This table covers 8 crystals with the Heusler structure. Its columns show the minimum optical phonon frequency, maximum zone-centre phonon frequency without LO shift, Fermi velocity and mean nearest-neighbour distance. Each value is the result of a calculation with PBEsol, done in VASP.

```
crystal  min. optical phonon at Γ (cm⁻¹)  max. phonon at Γ, no LO shift (cm⁻¹)  mean Fermi velocity (×10⁵ m/s)  mean nearest-neighbour distance (Å)
MgAlRh2                            194.5                                 346.9                            8.33                                 2.61
CoNi2Si                            185.9                                 298.6                            2.17                                 2.39
Al2CoAg                            130.0                                 292.1                            5.30                                 2.60
MgSc2Tl                            128.3                                 250.2                            1.98                                 3.06
FeCoNi2                            154.2                                 224.0                            1.91                                 2.41
FeCoPt2                             89.1                                 208.8                            2.47                                 2.59
FeCoPd2                            140.0                                 197.4                            2.16                                 2.57
Hf2ZnPd                             79.4                                 160.3                            3.09                                 2.84
```

- MgAlRh2 has the highest minimum optical phonon frequency in the table, at 194.5 cm⁻¹. Hf2ZnPd has the lowest, at 79.4 cm⁻¹.
- There is a clear trend. A higher minimum optical phonon frequency tends to come with a higher maximum zone-centre phonon frequency without LO shift. A few crystals may break it.
- Not every crystal fits. FeCoNi2 has a higher minimum optical phonon frequency than Al2CoAg, 154.2 cm⁻¹ against 130.0 cm⁻¹. Yet its maximum zone-centre phonon frequency without LO shift is lower, 224.0 cm⁻¹ against 292.1 cm⁻¹.
- FeCoPd2 breaks the pattern too when set beside MgSc2Tl. It has the higher minimum optical phonon frequency of the two, 140.0 cm⁻¹ against 128.3 cm⁻¹. Its maximum zone-centre phonon frequency without LO shift of 197.4 cm⁻¹ is still lower than the 250.2 cm⁻¹ found for MgSc2Tl.
- Look at FeCoNi2 154.2 cm⁻¹, FeCoPd2 140.0 cm⁻¹, FeCoPt2 89.1 cm⁻¹. Only one element changes, down a single group, and the minimum optical phonon frequency goes down every time.